**Computed mean nearest-neighbour distance and minimum direct gap for crystals that contain nitrogen**

This table collects WC results for the mean nearest-neighbour distance and minimum direct gap of 13 crystals that contain nitrogen. I performed the calculations with Quantum ESPRESSO. The mean atomic mass is taken from the formula of each crystal and does not come from the computations.

| crystal | structure | mean atomic mass (u) | mean nearest-neighbour distance (Å) | minimum direct gap (eV) |
|---|---|---|---|---|
| AlBN2 | P3m1 | 16.45 | 1.642 | 4.919 |
| Si3N4 | P6_3/m | 20.04 | 1.739 | 4.359 |
| Si3N4 | I-43d | 20.04 | 1.751 | 4.107 |
| GaAl3N4 | P-43m | 25.84 | 1.905 | 3.314 |
| GaAlN2 | P-4m2 | 31.18 | 1.911 | 2.700 |
| GaInN2 | P3m1 | 53.14 | 1.995 | 0.237 |
| Al2PN | Pmc2_1 | 24.74 | 2.028 | 0.622 |
| GaAlN2 | P4/mmm | 31.18 | 2.075 | 2.082 |
| Zr3N4 | Fd-3m | 47.10 | 2.126 | 0.679 |
| ScAlN2 | P4/mmm | 24.99 | 2.149 | 0.623 |
| Ga3P2N | I-4m2 | 47.52 | 2.188 | 0.185 |
| InAlN2 | P4/mmm | 42.45 | 2.210 | 2.324 |
| Sc3InN4 | Pm-3m | 38.21 | 2.261 | 0.661 |

A larger minimum direct gap mostly goes along with a smaller mean nearest-neighbour distance in this set. Compare InAlN2 and GaInN2. The minimum direct gap of InAlN2 is larger (2.324 eV against 0.237 eV), but its mean nearest-neighbour distance is larger (2.210 Å against 1.995 Å), contrary to the tendency. I find the largest mean nearest-neighbour distance for Sc3InN4 and the smallest for AlBN2, at 2.261 Å and 1.642 Å respectively.